Table of outward shift of the neighbours, density of states near the Fermi level and maximum shift of a host atom for point defects in crystals that contain strontium

We computed the outward shift of the neighbours, density of states near the Fermi level and maximum shift of a host atom of 13 point defects in crystals that contain strontium with r2SCAN in VASP 6.6.1. The values are listed below.

| crystal | crystal structure | defect | mean outward shift of neighbours (Å) | DOS within 0.4 eV of the Fermi level (states/eV per atom) | max. shift of a host atom (Å) |
|---|---|---|---|---|---|
| SrGa2H2 | P-3m1 | Ga vacancy, cell of 39 atoms | 0.4 | 0.09 | 0.431 |
| SrCd2Sb2 | P-3m1 | Sb vacancy, cell of 29 atoms | -0.2 | 0.12 | 0.525 |
| SrAl2Si2 | P-3m1 | Si-on-Al antisite, cell of 30 atoms | -0.1 | 0.13 | 0.160 |
| SrAg4SbAs | R3m | Ag-on-As antisite, cell of 28 atoms | 0.1 | 0.21 | 0.477 |
| Sr2TiNbO6 | P4/mmm | O vacancy (next to 2 Nb), cell of 29 atoms | -0.1 | 0.27 | 0.137 |
| SrAl4 | I4/mmm | Al vacancy (5-fold site), cell of 24 atoms | -0.1 | 0.29 | 0.154 |
| SrAg2Si2 | I4/mmm | Si vacancy, cell of 24 atoms | 0.1 | 0.33 | 0.148 |
| SrHfSb2 | R-3m | Hf vacancy, cell of 27 atoms | 0.0 | 0.38 | 0.094 |
| SrAg2 | Imma | Ag vacancy, cell of 23 atoms | 0.0 | 0.39 | 0.138 |
| SrGa2 | P6/mmm | Sr vacancy, cell of 23 atoms | 0.0 | 0.46 | 0.010 |
| SrN2 | I4/mmm | Sr vacancy, cell of 23 atoms | 0.0 | 0.51 | 0.055 |
| Sr3AlO | Pm-3m | Sr vacancy, cell of 39 atoms | 0.2 | 0.69 | 0.199 |
| SrRh2 | cubic Laves | Sr vacancy, cell of 23 atoms | -0.1 | 1.13 | 0.132 |

Of all entries, the Sr vacancy in SrRh2 shows the highest density of states near the Fermi level, at 1.13 states/eV per atom, while the Ga vacancy in SrGa2H2 shows the lowest density of states near the Fermi level, at 0.09 states/eV per atom. Looking down the table, one sees that the maximum shift of a host atom mostly runs opposite to the density of states near the Fermi level: crystals with a higher density of states near the Fermi level usually have a smaller maximum shift of a host atom. The trend does not hold for the Sr vacancy in Sr3AlO and the O vacancy in Sr2TiNbO6. Although the Sr vacancy in Sr3AlO has the higher density of states near the Fermi level of the two (0.69 states/eV per atom against 0.27 states/eV per atom), its maximum shift of a host atom is larger than that of the O vacancy in Sr2TiNbO6 (0.199 Å against 0.137 Å).